Calculations with PBE in SIESTA gave the density of states near the Fermi level and defect formation energy of 16 point defects in crystals that contain nickel, which the table reports.

```
crystal,crystal structure,defect,DOS within 0.4 eV of the Fermi level (states/eV per atom),defect formation energy (eV)
Ni5Pt3Si8,Pm,"Si interstitial, cell of 33 atoms",0.3,2.4
Al4NiRhRu2,R-3m,"Al-on-Ru antisite, cell of 32 atoms",0.3,1.8
Al2NiRu,P4/mmm,"Al-on-Ru antisite, cell of 32 atoms",0.4,1.3
Ni3Cu2AgSn2,Cmmm,"Sn-on-Cu antisite (next to 8 Ni and 4 Sn), cell of 32 atoms",0.5,1.3
Ni2RuMo3Si3,P3m1,"Si vacancy (next to 1 Ni and 3 Ru), cell of 35 atoms",0.6,1.7
CaNi2Si2,I4/mmm,"Ni vacancy, cell of 24 atoms",0.6,1.7
FeNiB2,Pmn2_1,"Fe vacancy, cell of 31 atoms",0.4,1.6
Ni4Si3Ge,Pm,"Si vacancy (next to 6 Ni and 2 Si), cell of 31 atoms",0.3,2.0
MnInNi2,Heusler,"Ni vacancy, cell of 31 atoms",0.6,0.5
TiNiSi2,P4/mmm,"Ni vacancy, cell of 31 atoms",0.5,1.1
NiAs2,Pa-3,"As vacancy, cell of 23 atoms",0.4,1.9
NiPdAs,P-62m,"Pd vacancy, cell of 26 atoms",0.6,0.5
Ni2Si,antifluorite,"Si interstitial, cell of 25 atoms",0.6,0.8
NiIrSi2,Pmn2_1,"Si vacancy (site 2 of 2), cell of 31 atoms",0.3,3.0
Al3Ni2,P-3m1,"Ni vacancy, cell of 29 atoms",0.3,2.1
Al4Ni,R-3m,"Ni vacancy, cell of 34 atoms",0.4,0.5
```

In most cases, a higher defect formation energy goes with a lower density of states near the Fermi level. The Si vacancy in Ni2RuMo3Si3 and the Ni vacancy in Al4Ni depart from this tendency. The defect formation energy of the Si vacancy in Ni2RuMo3Si3 is higher (1.7 eV against 0.5 eV), but its density of states near the Fermi level is higher (0.6 states/eV per atom against 0.4 states/eV per atom). The comparison of the Ni vacancy in CaNi2Si2 with the Ni vacancy in TiNiSi2 gives a further exception. Although the defect formation energy of the Ni vacancy in CaNi2Si2 is higher (1.7 eV against 1.1 eV), its density of states near the Fermi level is higher than that of the Ni vacancy in TiNiSi2 (0.6 states/eV per atom against 0.5 states/eV per atom).

The energies listed are for neutral defects, taking the pure elements as the source and sink of atoms.